The table below lists the formation energy, density and volume per atom of 10 crystals of space group Pmmm, calculated with PET-OMat-S in UPET. The mean atomic mass requires no calculation of the kind reported here, since it is fixed by the chemical formula.

```
crystal,formation energy (eV/atom),mean atomic mass (u),density (g/cm³),volume per atom (Å³)
TiAlB4,-0.513,19.68,3.846,8.50
ScCrH2,-0.110,24.74,4.071,10.09
MnCrB4,-0.310,25.03,5.495,7.56
Al4NiCu2Ag,-0.238,50.20,6.056,13.76
AlAuPbAs2,0.149,116.20,6.842,28.20
TiZnNi2,-0.363,57.66,7.476,12.81
FeCo3,0.021,58.16,8.720,11.07
MnNi2Pd,-0.059,69.69,9.194,12.59
Ni5Pt,-0.022,81.42,11.555,11.70
RhIr,-0.015,147.56,17.176,14.27
```

The largest volume per atom in the table belongs to AlAuPbAs2, with 28.20 Å³. At the other end of the range lies MnCrB4, with 7.56 Å³. A positive relation between mean atomic mass and volume per atom is apparent. Crystals whose mean atomic mass is higher generally have a larger volume per atom, though not in every case.

An exception is Ni5Pt. Its mean atomic mass (81.42 u) is higher than that of Al4NiCu2Ag (50.20 u), yet its volume per atom, 11.70 Å³, is smaller than the 13.76 Å³ of Al4NiCu2Ag. The mean volume per atom is 16.82 Å³ for the 3 entries that contain aluminium and 11.44 Å³ for all other entries.